**Calculated volume per atom and band gap of crystals that contain titanium**

The table gives volume per atom and band gap for 10 crystals that contain titanium, calculated with r2SCAN+rVV10 in the unnamed code. Unlike the other columns, mean atomic mass follows from the formula alone.

```
crystal        structure  volume per atom (Å³)  mean atomic mass (u)  band gap (eV)
BaCaTi2O6           Pmm2                12.134                  36.9            2.5
Ti3Te4              R-3m                25.809                  93.4            0.0
BaTi2PbO6           Pmm2                12.592                  53.6            2.2
Ti4ZnPbN2          P-6m2                13.890                  61.5            0.0
TiMoTe2S2           P3m1                22.410                  77.2            0.0
SrTiO3            I4/mcm                11.823                  36.7            2.3
Ba2CaTi4PbO12       Fmm2                12.364                  45.3            2.6
TiAlCoRu           F-43m                12.854                  58.7            0.2
TiMoTeSeS2          P3m1                21.064                  69.1            0.0
TiMoSe2S2           P3m1                19.996                  61.0            0.0
```

The tendency is for the mean atomic mass to be higher in crystals whose volume per atom is larger. Not every pair follows the tendency. TiMoSe2S2 has a larger volume per atom than Ti4ZnPbN2 (19.996 Å³ and 13.890 Å³), but its mean atomic mass is lower (61.0 u and 61.5 u).